The following data cover 10 crystals of space group P4mm that contain oxygen. Their densities of states near the Fermi level were calculated with r2SCAN+rVV10, using VASP. The structures used had previously been relaxed with rev-vdW-DF2. The mean atomic mass requires no calculation, being determined by the formula.

| crystal | mean atomic mass (u) | DOS within 0.2 eV of the Fermi level (states/eV per atom) |
|---|---|---|
| RuBiO3 | 72 | 0.460 |
| ZnHgSn2O4 | 71 | 0.054 |
| CoRuSb2O6 | 50 | 0.459 |
| CdSn3O4 | 67 | 0.056 |
| CuSnO2 | 54 | 0.272 |
| ZnCuSn2O4 | 54 | 0.267 |
| CoIrSb2O6 | 59 | 0.310 |
| CoRhSb2O6 | 50 | 0.238 |
| TiBiO3 | 61 | 0.329 |
| MgCuO2 | 30 | 0.175 |

- Of the crystals listed, RuBiO3 has the highest density of states near the Fermi level (0.460 states/eV per atom) and ZnHgSn2O4 the lowest density of states near the Fermi level (0.054 states/eV per atom).
- There is no evident connection here between mean atomic mass and density of states near the Fermi level.
- Taking the 4 crystals that contain tin separately gives a mean density of states near the Fermi level of 0.162 states/eV per atom, while the remaining crystals average 0.329 states/eV per atom.